For 8 point defects in crystals that contain arsenic we tabulate the outward shift of the neighbours, maximum shift of a host atom, density of states near the Fermi level and defect formation energy. These are computed results, obtained with PBE using VASP.

| crystal | crystal structure | defect | mean outward shift of neighbours (Å) | max. shift of a host atom (Å) | DOS within 0.4 eV of the Fermi level (states/eV per atom) | defect formation energy (eV) |
|---|---|---|---|---|---|---|
| SrNi2As2 | I4/mmm | Sr vacancy, cell of 24 atoms | -0.004 | 0.07 | 0.681 | 3.0 |
| MnCuAs | P4/nmm | As vacancy, cell of 23 atoms | -0.106 | 0.29 | 0.441 | 1.9 |
| In2SbAs | R-3m | In vacancy, cell of 27 atoms | -0.255 | 0.75 | 0.457 | 0.5 |
| InPd5As | P4/mmm | In-on-As antisite, cell of 28 atoms | 0.106 | 0.11 | 0.261 | 1.0 |
| Zr2As3Se | P4mm | As vacancy (8-fold site), cell of 23 atoms | -0.049 | 0.12 | 0.271 | 0.5 |
| Ga2SbAs | R3m | As-on-Ga antisite (next to 1 As and 3 Sb), cell of 28 atoms | 0.114 | 0.30 | 0.136 | 1.5 |
| InMo6As | Pm-3 | As vacancy, cell of 31 atoms | -0.063 | 0.07 | 0.563 | 2.9 |
| InBSbAs | P3m1 | Sb-on-As antisite, cell of 36 atoms | 0.147 | 0.15 | 0.112 | 1.0 |

As a general trend, a crystal with a larger outward shift of the neighbours tends to have a lower density of states near the Fermi level. The trend does not hold for the Sr vacancy in SrNi2As2 and the As vacancy in MnCuAs. Although the outward shift of the neighbours of the Sr vacancy in SrNi2As2 is larger (-0.004 Å against -0.106 Å), its density of states near the Fermi level of 0.681 states/eV per atom is higher than the 0.441 states/eV per atom of the As vacancy in MnCuAs.

All defects considered here are neutral. Their energies are given for atoms exchanged with the pure elements.